## Computed elastic constant C44 and Young's modulus in crystals of space group R3

For 15 crystals of space group R3, the elastic constant C44 and Young's modulus were calculated with PET-OMat-S in UPET 0.3.1, and the results are collected in the table. The column for mean atomic mass is derived from the formula rather than from the calculations.

```json
[
  {"crystal": "V3NiSi4", "C44 (GPa)": 80, "mean atomic mass (u)": 40.5, "Young's modulus (GPa)": 204},
  {"crystal": "Ru4SiC3", "C44 (GPa)": 31, "mean atomic mass (u)": 58.5, "Young's modulus (GPa)": 107},
  {"crystal": "Hf2FeAgO6", "C44 (GPa)": 45, "mean atomic mass (u)": 61.7, "Young's modulus (GPa)": 149},
  {"crystal": "Li2NbVO6", "C44 (GPa)": 28, "mean atomic mass (u)": 25.4, "Young's modulus (GPa)": 103},
  {"crystal": "VAl3O6", "C44 (GPa)": 105, "mean atomic mass (u)": 22.8, "Young's modulus (GPa)": 290},
  {"crystal": "Co3Ni3Pd", "C44 (GPa)": 69, "mean atomic mass (u)": 65.6, "Young's modulus (GPa)": 214},
  {"crystal": "HfCd2GeO6", "C44 (GPa)": 79, "mean atomic mass (u)": 57.2, "Young's modulus (GPa)": 207},
  {"crystal": "CrPt3Si4", "C44 (GPa)": 55, "mean atomic mass (u)": 93.7, "Young's modulus (GPa)": 128},
  {"crystal": "Li2IrOsO6", "C44 (GPa)": 95, "mean atomic mass (u)": 49.2, "Young's modulus (GPa)": 197},
  {"crystal": "Sc2Ga3InN6", "C44 (GPa)": 52, "mean atomic mass (u)": 41.5, "Young's modulus (GPa)": 163},
  {"crystal": "Os4Si3Ge", "C44 (GPa)": 61, "mean atomic mass (u)": 114.7, "Young's modulus (GPa)": 183},
  {"crystal": "Ru4Ge3Sn", "C44 (GPa)": 62, "mean atomic mass (u)": 92.6, "Young's modulus (GPa)": 166},
  {"crystal": "Li2HfMoO6", "C44 (GPa)": 76, "mean atomic mass (u)": 38.4, "Young's modulus (GPa)": 180},
  {"crystal": "FeIr3Sn4", "C44 (GPa)": 49, "mean atomic mass (u)": 138.4, "Young's modulus (GPa)": 127},
  {"crystal": "AlFe2BiO6", "C44 (GPa)": 63, "mean atomic mass (u)": 44.4, "Young's modulus (GPa)": 174}
]
```

Of the crystals in the table, VAl3O6 has the highest Young's modulus at 290 GPa, and Li2NbVO6 has the lowest, at 103 GPa. On the whole, the elastic constant C44 and the Young's modulus rise together: where the elastic constant C44 is higher, the Young's modulus is mostly higher too. One counterexample is Li2IrOsO6, whose elastic constant C44 of 95 GPa is higher than that of Co3Ni3Pd (69 GPa), although its Young's modulus, 197 GPa, is lower than the 214 GPa of Co3Ni3Pd.

These calculations say nothing about whether each crystal can be made, and some of the crystals exist only on paper.